This table gives outward shift of the neighbours and maximum shift of a host atom for 10 point defects in crystals that contain oxygen, all values calculated with rigid-ion Morse in LAMMPS.

```
crystal    crystal structure                                                                      defect  mean outward shift of neighbours (Å)  max. shift of a host atom (Å)
TiSiO4                 F-43m                                         Si-on-Ti antisite, cell of 24 atoms                                 -0.14                          0.139
Sr2ZrTiO6               I4/m                                         Ti-on-Zr antisite, cell of 40 atoms                                 -0.11                          0.204
ScAlMgO4                 R3m                                         Al-on-Sc antisite, cell of 28 atoms                                 -0.10                          0.110
SiGeO4                P2_1/c                                         Si-on-Ge antisite, cell of 36 atoms                                 -0.04                          0.048
MgZn2O3                 Imm2  Zn-on-Mg antisite, +1% biaxial strain in the (100) plane, cell of 30 atoms                                 -0.03                          0.027
MgZn3O4                 P3m1                                         Zn-on-Mg antisite, cell of 32 atoms                                 -0.02                          0.021
MgZnGe2O6                 R3                                         Mg-on-Zn antisite, cell of 40 atoms                                  0.02                          0.019
Mg2Zn3O5               I-4m2                           Mg-on-Zn antisite (site 1 of 2), cell of 50 atoms                                  0.03                          0.026
ZrTiO4                 I-4m2  Zr-on-Ti antisite, −1% biaxial strain in the (001) plane, cell of 30 atoms                                  0.11                          0.125
BaTiSi3O9              P-6c2                                         Ti-on-Si antisite, cell of 28 atoms                                  0.15                          0.174
```

No consistent connection between maximum shift of a host atom and outward shift of the neighbours appears in the table. The largest maximum shift of a host atom, 0.204 Å, belongs to the Ti-on-Zr antisite in Sr2ZrTiO6, the smallest, 0.019 Å, to the Mg-on-Zn antisite in MgZnGe2O6. Crystals that contain titanium, 4 in number, average a maximum shift of a host atom of 0.161 Å, the others 0.042 Å.